### A table of crystals of space group I4mm and their lattice parameter c, minimum direct gap and mean nearest-neighbour distance

For a first look at crystals of space group I4mm, the table shows the lattice parameter c, minimum direct gap and mean nearest-neighbour distance of 8 of them, as calculated with LDA in the unnamed plane-wave code.

| crystal | c (Å) | minimum direct gap (eV) | mean nearest-neighbour distance (Å) |
|---|---|---|---|
| WSnO5 | 9.2359 | 2.384 | 1.8429 |
| BaCaHf2O6 | 8.2924 | 3.646 | 2.1313 |
| BaHf2PbO6 | 8.2690 | 3.737 | 2.1594 |
| InBiSO2 | 11.6985 | 0.976 | 2.3556 |
| YBiTeO2 | 12.3329 | 1.536 | 2.4610 |
| Cs2TiIBrCl4 | 9.6289 | 1.151 | 2.6553 |
| Cs2TiI5Br | 10.8627 | 0.641 | 2.9162 |
| Cs2ZrI5Br | 10.9951 | 1.495 | 3.0162 |

Of all the crystals in the table, BaHf2PbO6 has the largest minimum direct gap, 3.737 eV, and Cs2TiI5Br has the smallest, 0.641 eV. Crystals with a larger mean nearest-neighbour distance mostly have a smaller minimum direct gap. BaHf2PbO6 and WSnO5 go against this. With 2.1594 Å, BaHf2PbO6 has the larger mean nearest-neighbour distance (for WSnO5 it is 1.8429 Å), but the minimum direct gap of BaHf2PbO6, 3.737 eV, is larger than that of WSnO5, 2.384 eV. A further exception shows up when we compare Cs2ZrI5Br with InBiSO2. Even though Cs2ZrI5Br has the larger mean nearest-neighbour distance of the two (3.0162 Å versus 2.3556 Å), the minimum direct gap of Cs2ZrI5Br is larger, with 1.495 eV while InBiSO2 reaches 0.976 eV. If you take only the 5 crystals that contain oxygen, their minimum direct gap averages 2.456 eV, compared with 1.096 eV for the rest.